Calculated values of formation energy, mean nearest-neighbour distance and density of states near the Fermi level for crystals that contain palladium

The following table gives the formation energy, mean nearest-neighbour distance and density of states near the Fermi level for 8 crystals that contain palladium. These values come from PW91 calculations carried out in VASP 6.6.1. No calculation enters the mean atomic mass, which is fixed by the chemical formula.

| crystal | formation energy (eV/atom) | mean nearest-neighbour distance (Å) | DOS within 0.2 eV of the Fermi level (states/eV per atom) | mean atomic mass (u) |
|---|---|---|---|---|
| FePd (CsCl type) | 0.09 | 2.640 | 1.53 | 81.13 |
| ZrPdSi2 (Pmc2_1) | -0.48 | 2.587 | 0.53 | 63.45 |
| Li2Pd (R3m) | -0.31 | 2.596 | 0.33 | 40.10 |
| FePd (R-3m) | 0.04 | 2.682 | 0.92 | 81.13 |
| LaPdBiSb (P4/nmm) | -0.85 | 3.018 | 0.64 | 144.02 |
| NiPd (R-3m) | 0.06 | 2.631 | 1.67 | 82.56 |
| Pd6Si2Ge (P-6) | -0.63 | 2.505 | 0.25 | 85.26 |
| CoPd (R-3m) | 0.11 | 2.649 | 1.18 | 82.68 |

Crystals with a higher density of states near the Fermi level tend to have a higher formation energy as well. LaPdBiSb departs from this trend. Its density of states near the Fermi level is higher than that of Li2Pd (0.64 states/eV per atom against 0.33 states/eV per atom), yet its formation energy is lower (-0.85 eV/atom against -0.31 eV/atom). The comparison of NiPd with CoPd gives another counterexample. Of the two, NiPd has the higher density of states near the Fermi level, 1.67 states/eV per atom against 1.18 states/eV per atom. Its formation energy, however, is lower than that of CoPd, 0.06 eV/atom against 0.11 eV/atom. The density of states near the Fermi level is highest for NiPd (1.67 states/eV per atom) and lowest for Pd6Si2Ge (0.25 states/eV per atom).